**Table of density and volume per atom for crystals of three elements**

The table below holds the density and volume per atom of 8 crystals of three elements. All values were calculated with PBEsol in VASP.

```
crystal   structure  density (g/cm³)  volume per atom (Å³)
MnCoPt6        Pmm2           18.585                 14.34
ZrTa3C4        C2/m           12.484                 11.34
Gd2MgGe2     P4/mbm            7.234                 22.22
Ti3NbGe4       Pmmm            6.932                 15.78
Ti2IN         P-6m2            6.607                 14.87
ZrTiGe       P4/nmm            6.531                 17.94
GaAlSb2        C222            6.196                 22.79
Si10Ge5C         P1            3.525                 19.31
```

A higher density mostly goes with a smaller volume per atom. The tendency does not hold for Gd2MgGe2 and Ti2IN: the density of Gd2MgGe2 is higher (7.234 g/cm³ against 6.607 g/cm³), but its volume per atom, 22.22 Å³, is larger than that of Ti2IN, 14.87 Å³.

Although Gd2MgGe2 has the larger volume per atom, it is the denser of the two, since its mean atomic mass of 96.8 u exceeds the 59.2 u of Ti2IN. The heavier atoms outweigh the extra room they occupy. No crystal in the table exceeds the density of MnCoPt6 (18.585 g/cm³), and none falls below that of Si10Ge5C (3.525 g/cm³). The mean density is 6.056 g/cm³ for the 4 crystals that contain germanium and 10.968 g/cm³ for all others.